Crystals with the bcc structure, calculated density and lattice parameter a

The density and lattice parameter a of 9 crystals with the bcc structure in this table come from PBEsol+D4 calculations in VASP.

```
crystal  density (g/cm³)  a (Å)
Pt                  21.7  3.104
Mo                  10.5  3.119
Au                  19.6  3.223
Cd                   9.0  3.458
Hf                  14.1  3.480
Sn                   7.8  3.695
Sb                   7.9  3.706
Pb                  11.9  3.863
I                    6.6  3.993
```

Crystals with a higher density mostly have a smaller lattice parameter a. The trend fails for Hf against Mo. Density: 14.1 g/cm³ and 10.5 g/cm³. Lattice parameter a: 3.480 Å and 3.119 Å. So Hf has the higher density, yet its lattice parameter a is larger. The tendency also fails for Pb and Cd. With 11.9 g/cm³ against 9.0 g/cm³, Pb has the higher density, while its lattice parameter a is larger: 3.863 Å against 3.458 Å. Of all crystals here, I has the largest lattice parameter a and Pt the smallest.